Calculated surface energy and mean nearest-neighbour distance for films with (11-20) faces

Here we look at 12 films with (11-20) faces. The table shows their surface energy and mean nearest-neighbour distance. We calculated these values with PET-MAD-S 1.6, using UPET.

```
crystal             crystal structure   film  surface energy (J/m²)  mean nearest-neighbour distance (Å)
Ti4C3N(11-20)                    R-3m  4.6 Å                  3.950                                 2.09
Mg4AlSb(11-20)                   R-3m  4.7 Å                  0.636                                 2.76
AlBSb2(11-20)                     R3m  4.0 Å                  0.524                                 2.30
Al3Ga2As2P3(11-20)                R3m  5.9 Å                  0.915                                 2.36
Al4P2S3(11-20)                  P-6m2  7.5 Å                  0.956                                 2.26
HfTiCN(11-20)                     R3m  7.8 Å                  3.551                                 2.09
CdPbSeS(11-20)                    R3m  6.1 Å                  0.382                                 2.58
Mo2N(11-20)                      R-3m  5.8 Å                  3.030                                 2.01
Zn3BeSeS3(11-20)                  R3m  9.4 Å                  0.410                                 2.22
AlGaSbAs(11-20)                   R3m  6.3 Å                  0.685                                 2.49
GaInN2(11-20)                     R3m  6.7 Å                  1.461                                 1.94
GaP(11-20)                   wurtzite  7.8 Å                  0.791                                 2.32
```

Which crystal has the largest mean nearest-neighbour distance? The answer is Mg4AlSb(11-20), with 2.76 Å. The smallest mean nearest-neighbour distance is found for GaInN2(11-20), with 1.94 Å. The mean nearest-neighbour distance and the surface energy tend to move in opposite directions. Where the mean nearest-neighbour distance is larger, the surface energy is usually lower. A few crystals may not follow this. Be careful with this trend. For Al3Ga2As2P3(11-20), the mean nearest-neighbour distance is 2.36 Å and the surface energy is 0.915 J/m². For Zn3BeSeS3(11-20), the mean nearest-neighbour distance is 2.22 Å and the surface energy is 0.410 J/m². Here the larger mean nearest-neighbour distance comes with a surface energy that is higher.